# Calculated maximum atomic spin moments across crystals that contain platinum

Here we have 14 crystals that contain platinum. Their maximum atomic spin moments were computed with PW91, using FLEUR. The crystal structures had been relaxed beforehand, using PBEsol. Unlike the other columns, the mean atomic mass needs no calculation, since the formula fixes it.

| crystal | max. spin moment of an atom (μB) | mean atomic mass (u) |
|---|---|---|
| FeCo3Ni3Pt (P-4m2) | 2.638 | 75 |
| Fe3CoNi5Pt3 (Pmm2) | 2.960 | 92 |
| CoCuPtMo9 (P4mm) | 0.470 | 98 |
| Fe2Co2Ni2PdPt (Pmmm) | 2.884 | 81 |
| Fe2Co3Pt3 (P4mm) | 2.913 | 109 |
| FeCoNiPt (Pmmm) | 2.878 | 92 |
| FePt3 (P4/mmm) | 3.267 | 160 |
| Fe3Co4Pt (Cmmm) | 2.773 | 75 |
| Fe2Pd3Pt3 (P4mm) | 3.205 | 127 |
| Co2Ni4PdPt (P2/m) | 1.824 | 82 |
| Fe3Ni4Pd3Pt2 (P2/m) | 3.104 | 93 |
| MnFe2Ni2Pt3 (Pmmm) | 3.309 | 109 |
| MnNi3PdPt3 (P4mm) | 3.143 | 115 |
| MnFe5Co2NiPt (Pm) | 2.745 | 71 |

The mean atomic mass and the maximum atomic spin moment move in the same direction for most of these crystals, with a higher mean atomic mass generally meaning a larger maximum atomic spin moment. Look at CoCuPtMo9 and Fe2Co2Ni2PdPt to see that the rule is not strict: CoCuPtMo9 has a higher mean atomic mass (98 u against 81 u), but a smaller maximum atomic spin moment (0.470 μB against 2.884 μB). Averaged over the 11 crystals that contain iron, the maximum atomic spin moment is 2.971 μB, compared with 1.812 μB for the rest.